Summary of change in volume per atom and distance to the site's neighbours for point defects in crystals that contain nickel

The table below lists the change in volume per atom and distance to the site's neighbours of 11 point defects in crystals that contain nickel, as calculated with PBE in CP2K.

```
crystal      crystal structure                                           defect  change in volume (%)  mean distance to neighbours (Å)
AlTlNi6N2               P4/mmm                                         8.33% Zn                 2.715                            2.048
NiAsSe                   P2_13                       Te-doped, cell of 24 atoms                 1.793                            2.578
Ni3PtSi2Ge2                 Pm                                         16.7% Cu                 1.620                            2.691
TiNiPt2Si4                  Pm                                           25% Al                 1.336                            2.595
Ni7Si4                   P-6m2                                         8.33% Ga                 0.949                            2.507
NiPtSi2                 Pmc2_1                                         12.5% Cu                 0.674                            2.595
K2NiAs2                   C2/c                       Cu-doped, cell of 30 atoms                 0.448                            2.497
Al4Ni3Pt                    R3                                         6.25% Ga                 0.176                            2.722
LuNi2B2C                I4/mmm                                            10% N                -0.125                            1.335
SrNi2As2                I4/mmm     10% P, +3% biaxial strain in the (001) plane                -0.985                            2.235
Zn2NiCu                   Pmmm  25% Co, −2.4% biaxial strain in the (010) plane                -1.237                            2.594
```

The largest distance to the site's neighbours in the table belongs to Al4Ni3Pt with 6.25% Ga (2.722 Å). The smallest belongs to LuNi2B2C with 10% N (1.335 Å). Comparing distance to the site's neighbours with change in volume per atom across the table does not reveal a consistent trend. Separating the 4 crystals that contain platinum from the rest gives mean distances to the site's neighbours of 2.651 Å and 2.256 Å, respectively. The distance to the site's neighbours is nearly the same for Te-doped NiAsSe and Zn2NiCu with 25% Co (2.578 Å and 2.594 Å), but their changes in volume per atom differ clearly, at 1.793 % and -1.237 %.